### Calculated values of minimum direct gap, mean nearest-neighbour distance, formation energy and density across crystals that contain germanium

For 11 crystals that contain germanium, we calculated the minimum direct gap, mean nearest-neighbour distance, formation energy and density with PBEsol, using GPAW 26.7.0, and the results are collected in the table below.

```
crystal          structure  minimum direct gap (eV)  mean nearest-neighbour distance (Å)  formation energy (eV/atom)  density (g/cm³)
Hf2TiGeO8             P2/m                     2.17                               1.9622                      −2.915              7.4
TiNiGe        half-Heusler                     1.38                               2.4226                      −0.747              6.8
Ge5Te2Se2S              Cm                     0.29                               2.6613                      −0.191              5.8
Ti2GeSnO8             Cmm2                     1.58                               1.9342                      −2.379              5.4
Zn4SiGeO8             P3m1                     1.91                               1.8218                      −1.709              5.3
ZrTiGe2O6              R3m                     2.62                               1.9446                      −2.385              4.8
CsGeI2Cl              Pmmm                     1.86                               3.0138                      −1.115              4.5
ZnGeP2               I-42d                     1.25                               2.3405                      −0.214              4.2
HfGeO4                P321                     3.70                               1.8342                      −2.345              4.1
SiGeSn2Se4S4            C2                     1.66                               2.2725                      −0.361              4.1
Si2GeSnO8               C2                     3.37                               1.6769                      −2.115              3.4
```

Among these crystals, HfGeO4 has the largest minimum direct gap at 3.70 eV, while Ge5Te2Se2S has the smallest at 0.29 eV. In general, the minimum direct gap is smaller where the formation energy is higher, although the trend is not strict. The trend does not hold for Zn4SiGeO8 and Ti2GeSnO8. Although the formation energy of Zn4SiGeO8, −1.709 eV/atom, is higher than that of Ti2GeSnO8, −2.379 eV/atom, its minimum direct gap is larger, at 1.91 eV against 1.58 eV. For the 6 crystals that contain oxygen, the mean minimum direct gap comes to 2.56 eV, against 1.29 eV for all others.